### Point defects in crystals that contain tellurium: defect formation energy and maximum gap near the Fermi level

CP2K 2026.2 calculations with PBE gave the defect formation energy and maximum gap near the Fermi level of the 14 point defects in crystals that contain tellurium tabulated below.

| crystal | crystal structure | defect | defect formation energy (eV) | max. gap near the Fermi level (eV) |
|---|---|---|---|---|
| SrCaTeS | R3m | Sr-on-Ca antisite, cell of 28 atoms | −0.03 | 1.73 |
| KLaTe2 | R-3m | K interstitial, cell of 29 atoms | 1.07 | 1.55 |
| GaInTeSe | – | Te-on-Se antisite, sheet, cell of 36 atoms | 0.42 | 1.54 |
| WTeSe | – | Te-on-Se antisite, sheet, cell of 36 atoms | 0.72 | 1.37 |
| Zn4Te2SeS | Cm | O interstitial, cell of 33 atoms | −0.02 | 0.94 |
| Zn4TeSe3 | P-43m | Te-on-Se antisite, cell of 32 atoms | 0.58 | 0.93 |
| MgZn2CdTe2Se2 | Cmm2 | Mg-on-Zn antisite, cell of 32 atoms | −0.83 | 0.91 |
| CsRbTeSe4 | Cm | Te-on-Se antisite (site 1 of 2), cell of 28 atoms | 0.22 | 0.89 |
| Mg3CdTe4 | P-43m | Cd interstitial, cell of 33 atoms | 1.72 | 0.78 |
| W3TeS5 | – | W vacancy (next to 5 S and 1 Te), sheet, cell of 26 atoms | 5.60 | 0.60 |
| ZnCdTe2 | P3m1 | Zn-on-Te antisite (next to 1 Cd and 3 Zn), cell of 36 atoms | 3.39 | 0.50 |
| RbFeTe2 | C2/c | Rb vacancy, cell of 31 atoms | 2.35 | 0.37 |
| Cd2TeSe | R3m | Cd-on-Te antisite (site 2 of 2), cell of 32 atoms | 2.57 | 0.36 |
| ZnGa2Te4 | I-4 | Ga vacancy (site 2 of 2), cell of 34 atoms | 2.11 | 0.24 |

Defect formation energy and maximum gap near the Fermi level tend to run opposite ways: a higher defect formation energy mostly means a smaller maximum gap near the Fermi level. The tendency fails for the K interstitial in KLaTe2 compared with the Mg-on-Zn antisite in MgZn2CdTe2Se2: defect formation energy 1.07 eV against −0.83 eV, yet maximum gap near the Fermi level 1.55 eV against 0.91 eV, so its maximum gap near the Fermi level is larger despite its higher defect formation energy.

Another exception concerns the W vacancy in W3TeS5, whose defect formation energy of 5.60 eV is higher than the 2.11 eV of the Ga vacancy in ZnGa2Te4, but whose maximum gap near the Fermi level of 0.60 eV is larger than the 0.24 eV of the Ga vacancy in ZnGa2Te4. Averaged over the 7 crystals that contain selenium, the defect formation energy is 0.52 eV. Over the others it is 2.32 eV. Of these crystals, the W vacancy in W3TeS5 has the highest defect formation energy, at 5.60 eV, and the Mg-on-Zn antisite in MgZn2CdTe2Se2 the lowest defect formation energy, at −0.83 eV.

The energies given are for neutral defects, taking the pure elements as the source and sink of exchanged atoms.